# Crystals that contain tellurium and their Debye temperature and longitudinal speed of sound

For 10 crystals that contain tellurium, the Debye temperature and longitudinal speed of sound were calculated with PET-OMat-S, using UPET 0.3.1. The results are given in the following table.

| crystal | elastic Debye temperature (K) | longitudinal speed of sound (km/s) |
|---|---|---|
| Cu2TeSe (P-6m2) | 144.7 | 3.5 |
| Sn2PbTe2Se (P3m1) | 149.0 | 2.7 |
| Hg4TeS3 (P-43m) | 154.4 | 3.0 |
| Cd2HgTe2Se (I-4m2) | 156.7 | 3.0 |
| ZnAg2GeTe4 (I-4) | 172.4 | 3.2 |
| Mg3ZnCd2Te6 (P31m) | 177.7 | 3.4 |
| Pb8TeSe3S4 (Pm) | 187.8 | 3.2 |
| LiScTe2 (R-3m) | 236.1 | 3.6 |
| AlTe (rock salt) | 267.8 | 4.2 |
| Fe2TeSe3 (Pm) | 417.5 | 5.6 |

The Debye temperature was highest for Fe2TeSe3, at 417.5 K, and lowest for Cu2TeSe, at 144.7 K. In most cases, a higher longitudinal speed of sound was accompanied by a higher Debye temperature. A comparison of Cu2TeSe and Cd2HgTe2Se gave a contrary result: Cu2TeSe had a higher longitudinal speed of sound (3.5 km/s, against 3.0 km/s for Cd2HgTe2Se), but its Debye temperature was lower (144.7 K, against 156.7 K).